Calculated maximum gap near the Fermi level and defect formation energy of point defects in crystals that contain titanium

This table summarises the maximum gap near the Fermi level and defect formation energy of 11 point defects in crystals that contain titanium. Each value comes from a PBE calculation run in VASP 6.6.1.

```
crystal     crystal structure                                               defect  max. gap near the Fermi level (eV)  defect formation energy (eV)
BaCaTi2O6                Amm2                         Ti vacancy, cell of 29 atoms                                 1.8                          11.5
SrTiO3                 I4/mcm                         Sr vacancy, cell of 39 atoms                                 1.9                           8.3
ZrTiO4                 Pmc2_1           O vacancy (next to 2 Ti), cell of 23 atoms                                 2.7                           5.8
TiSiO4                   Pnc2  O vacancy (next to 1 Si and 2 Ti), cell of 23 atoms                                 1.4                           5.5
TiO2                 P4_2/mnm                     N interstitial, cell of 25 atoms                                 0.8                           4.6
Sr2TiSnO6                I4/m                  Ti-on-Sr antisite, cell of 30 atoms                                 1.2                           2.0
Ba2TiPbO6                P4mm                     O interstitial, cell of 31 atoms                                 0.3                           1.0
TiSi2O6                    C2                  Si-on-Ti antisite, cell of 36 atoms                                 4.1                           0.9
TiSnPb2O6                Amm2                  Sn-on-Pb antisite, cell of 30 atoms                                 1.7                           0.1
ZrTi2Pb3O9               Cmm2                  Zr-on-Ti antisite, cell of 30 atoms                                 2.4                          -0.6
HfTiS4                      –           Hf-on-Ti antisite, sheet, cell of 36 atoms                                 0.5                          -0.9
```

Of the crystals listed, the Si-on-Ti antisite in TiSi2O6 has the largest maximum gap near the Fermi level (4.1 eV) and the O interstitial in Ba2TiPbO6 the smallest (0.3 eV). The defect formation energy does not appear to follow the maximum gap near the Fermi level in any consistent way here. All defects are treated as neutral. Their energies refer to atoms exchanged with the pure elements.